The table below lists density of states near the Fermi level and work function for 8 films with (110) faces. All values were calculated with AM05 in Quantum ESPRESSO 7.5. The crystal structures had been relaxed beforehand with PBEsol, a different method from the one used here.

```
crystal          crystal structure                     film  DOS within 0.2 eV of the Fermi level (states/eV per atom)  work function (eV)
IrRuSiGe(110)                 P4mm                    8.2 Å                                                       0.56                4.87
FeNi2SiGe2(110)                  –   8 Å, Fe at the surface                                                       0.62                4.51
Al4Ni3(110)                   C2/m                   10.9 Å                                                       0.50                4.25
Ca5Mg2(110)                      –  14 Å, Mg at the surface                                                       1.07                3.31
Hf2CN(110)                  P4/mmm                    9.1 Å                                                       0.18                2.89
Ca(110)                          –  14 Å, Ca at the surface                                                       1.37                2.74
Sr2Ca5(110)                      –  14 Å, Sr at the surface                                                       1.43                2.52
Ba2Ca5(110)                      –  14 Å, Ba at the surface                                                       1.55                2.25
```

IrRuSiGe(110) has the largest work function in the table, at 4.87 eV. Ba2Ca5(110) has the smallest, at 2.25 eV. Work function and density of states near the Fermi level mostly move in opposite directions. Where the work function is larger, the density of states near the Fermi level is usually lower. Against this, FeNi2SiGe2(110) has a larger work function than Hf2CN(110) (4.51 eV against 2.89 eV). Its density of states near the Fermi level, 0.62 states/eV per atom, is higher than that of Hf2CN(110), 0.18 states/eV per atom. 4 crystals in the table contain calcium. Their mean work function is 2.71 eV, against 4.13 eV for the others.